**Calculated values of elastic constant C44, Young's modulus and net spin moment per atom, crystals of the CsCl type**

The following 7 crystals of the CsCl type were calculated with r2SCAN in VASP. The table gives their elastic constant C44, Young's modulus and net spin moment per atom.

| crystal | C44 (GPa) | Young's modulus (GPa) | net moment per atom (μB) |
|---|---|---|---|
| MnCo | 136.2 | 286 | 2.03 |
| TaCo | 106.7 | 258 | 0.92 |
| HfCo | 81.8 | 216 | 0.49 |
| TiCu | 73.9 | 129 | 0.48 |
| CoSi | 99.5 | 229 | 0.46 |
| TiCo | 89.6 | 223 | 0.45 |
| HfCu | 34.6 | 56 | 0.00 |

The net spin moment per atom mostly increases along with the elastic constant C44, with some exceptions. One exception is CoSi compared with HfCo. Its elastic constant C44 of 99.5 GPa exceeds the 81.8 GPa of HfCo, while its net spin moment per atom of 0.46 μB is smaller than the 0.49 μB of HfCo.